In this experiment 8 films that contain oxygen were calculated with LDA in VASP, and their electron affinity, ionisation energy and band gap are set out below. Structural relaxation preceded these calculations and was done with PBEsol.

| crystal | crystal structure | film | electron affinity (eV) | ionisation energy (eV) | band gap (eV) |
|---|---|---|---|---|---|
| SrO(110) | rock salt | 7.2 Å | 1.6 | 3.5 | 1.9 |
| MgSnO2(010) | P2_1/m | 3.5 Å | 3.3 | 5.0 | 1.7 |
| LaTaO4(010) | C2/c | 17.1 Å | 3.5 | 7.2 | 3.7 |
| Cu2O(111) | Pn-3m | 4.9 Å | 4.8 | 5.6 | 0.8 |
| Ag2O(111) | Pn-3m | 5.4 Å | 5.0 | 5.7 | 0.7 |
| TaVO5(010) | P2_1/m | 9.3 Å | 5.6 | 6.7 | 1.0 |
| HfSnO4(010) | Cmmm | 13.6 Å | 6.0 | 7.6 | 1.7 |
| SnO2(100) | P4_2/mnm | 9.5 Å | 6.8 | 8.4 | 1.5 |

SnO2(100) shows the highest ionisation energy in the table (8.4 eV), SrO(110) the lowest (3.5 eV). The electron affinity and the ionisation energy broadly go together: crystals whose electron affinity is larger mostly have a higher ionisation energy. An exception is Ag2O(111): its electron affinity is larger than that of LaTaO4(010) (5.0 eV against 3.5 eV), yet its ionisation energy is lower (5.7 eV against 7.2 eV).